Crystals of four elements compared by band gap, effective hole mass and effective electron mass

Values of band gap, effective hole mass and effective electron mass were computed with revPBE+D3(BJ) in GPAW 26.7.0 for 9 crystals of four elements. They are listed below. Structural relaxation had been carried out beforehand with PBE. The mean atomic mass given in the table is obtained from the formula, not from the calculations.

| crystal | structure | band gap (eV) | hole mass (mₑ) | mean atomic mass (u) | electron mass (mₑ) |
|---|---|---|---|---|---|
| KLi6BiO6 | R-3m | 1.6 | 1.747 | 28 | 0.52 |
| RbLi6BiO6 | R-3m | 1.6 | 1.741 | 31 | 0.49 |
| NaLi6BiO6 | R-3m | 1.5 | 1.749 | 26 | 0.48 |
| CsLi6BiO6 | R-3m | 1.6 | 1.744 | 34 | 0.45 |
| LuAlGa2S6 | R3 | 1.2 | 1.232 | 53 | 0.40 |
| Li6AgBiO6 | R-3m | 0.7 | 1.782 | 32 | 0.33 |
| Si2GeSnO8 | Pm | 2.1 | 1.464 | 31 | 0.31 |
| Mg2ZnCdO4 | Pm | 1.3 | 0.893 | 36 | 0.26 |
| CsKSn2I6 | P4/mmm | 0.5 | 0.054 | 117 | 0.10 |

The largest effective hole mass in the table is that of Li6AgBiO6, 1.782 mₑ, and the smallest is that of CsKSn2I6, 0.054 mₑ. There is a tendency for the effective hole mass to be smaller in crystals whose mean atomic mass is higher. CsLi6BiO6 has a higher mean atomic mass than Si2GeSnO8 (34 u against 31 u), but its effective hole mass is larger (1.744 mₑ against 1.464 mₑ). The same kind of exception occurs for Li6AgBiO6 and KLi6BiO6. Although Li6AgBiO6 has the higher mean atomic mass of the two (32 u against 28 u), its effective hole mass is larger: 1.782 mₑ against 1.747 mₑ. The effective hole mass does not change monotonically along NaLi6BiO6 1.749 mₑ, KLi6BiO6 1.747 mₑ, RbLi6BiO6 1.741 mₑ, CsLi6BiO6 1.744 mₑ, although only one element is replaced by the members of its group. Separating the 5 crystals that contain bismuth from the others gives mean effective hole masses of 1.753 mₑ and 0.911 mₑ, respectively.